# Crystals that contain oxygen: calculated band gaps

Using Quantum ESPRESSO 7.5 with WC, we calculated the band gaps of 6 crystals that contain oxygen, and the results are collected in the table. Structures used here were relaxed beforehand with r2SCAN+D3(BJ). Mean atomic mass is not a calculated result but follows from the chemical formula.

| crystal | structure | band gap (eV) | mean atomic mass (u) |
|---|---|---|---|
| CSO | R3m | 4.665 | 20.0 |
| SeCO | R3m | 3.936 | 35.7 |
| TeCO | R3m | 2.800 | 51.9 |
| CdH2O2 | P-3m1 | 1.564 | 29.3 |
| MgSnO2 | P4mm | 1.493 | 43.8 |
| CuSnO2 | P4mm | 0.000 | 53.6 |

Sorting by band gap shows a tendency: the larger the band gap, the lower the mean atomic mass, with some departures. Consider SeCO and CdH2O2. Although the band gap of SeCO is larger (3.936 eV against 1.564 eV), its mean atomic mass is higher: 35.7 u against 29.3 u. Values of band gap range from 0.000 eV for CuSnO2 up to 4.665 eV for CSO.